The table lists gap between filled and empty levels, change in volume per atom and maximum atomic spin moment for 10 sulfur-doped crystals. All values were calculated with PBEsol in VASP.

| crystal | crystal structure | defect | gap between filled and empty levels (eV) | change in volume (%) | max. spin moment of an atom (μB) |
|---|---|---|---|---|---|
| CsClO3 | R3m | S-doped, cell of 35 atoms | 1.119 | 0.218 | 0.2 |
| Mg4AsBr3Cl2 | P-62m | S-doped, cell of 30 atoms | 0.547 | 0.152 | 0.3 |
| SrClF | P4/nmm | S-doped, cell of 24 atoms | 0.421 | 0.654 | 0.5 |
| Si2GeN4 | Pm | S-doped, cell of 28 atoms | 0.292 | 4.595 | 0.1 |
| Mg3MoN4 | Pmn2_1 | S-doped, cell of 32 atoms | 0.196 | 3.810 | 0.6 |
| AlTlF4 | I4/mcm | S-doped, cell of 24 atoms | 0.000 | 5.644 | 0.4 |
| PbF2 | R-3m | S-doped, −3% biaxial strain in the (111) plane, cell of 24 atoms | 0.000 | 4.355 | 0.3 |
| LiF | wurtzite | S-doped, cell of 36 atoms | 0.000 | 4.915 | 0.5 |
| BC2N | Pmm2 | S-doped, cell of 32 atoms | 0.000 | 5.989 | 0.2 |
| SrF2 | fluorite | S-doped, cell of 24 atoms | 0.000 | 5.923 | 0.5 |

Crystals with a larger gap between filled and empty levels mostly have a smaller change in volume per atom. Not every pair fits. For S-doped CsClO3 the gap between filled and empty levels is 1.119 eV, for S-doped Mg4AsBr3Cl2 it is 0.547 eV, so S-doped CsClO3 has the larger gap between filled and empty levels. Its change in volume per atom, 0.218 %, is still larger than that of S-doped Mg4AsBr3Cl2, 0.152 %.